Calculations with r2SCAN+D3(BJ) in GPAW gave the Fermi velocity and density of states near the Fermi level of the 13 crystals of two elements listed here. The column of mean atomic masses was obtained from the formulas, not from the calculations.

| crystal | structure | mean Fermi velocity (×10⁵ m/s) | mean atomic mass (u) | DOS within 0.2 eV of the Fermi level (states/eV per atom) |
|---|---|---|---|---|
| CuS | wurtzite | 4.5 | 48 | 0.741 |
| NbS2 | R-3m | 4.4 | 52 | 0.611 |
| VSe2 | CdI2 type | 3.0 | 70 | 0.781 |
| CuSe | P4/nmm | 4.7 | 71 | 0.684 |
| CuSe | zinc blende | 5.5 | 71 | 0.773 |
| GaSe | rock salt | 10.0 | 74 | 0.397 |
| TiTe2 | CdI2 type | 4.0 | 101 | 0.419 |
| SrIn | CsCl type | 8.5 | 101 | 0.513 |
| WAs2 | I4/mmm | 5.3 | 111 | 0.681 |
| ZrTe2 | CdI2 type | 4.0 | 115 | 0.222 |
| HfTe2 | R-3m | 4.1 | 145 | 0.170 |
| HfTe2 | CdI2 type | 3.7 | 145 | 0.157 |
| IrTe2 | CdI2 type | 6.0 | 149 | 0.549 |

Crystals with a higher mean atomic mass tended to have a lower density of states near the Fermi level. An exception was WAs2: its mean atomic mass of 111 u was higher than the 74 u of GaSe, yet its density of states near the Fermi level, 0.681 states/eV per atom, was higher than that of GaSe, 0.397 states/eV per atom.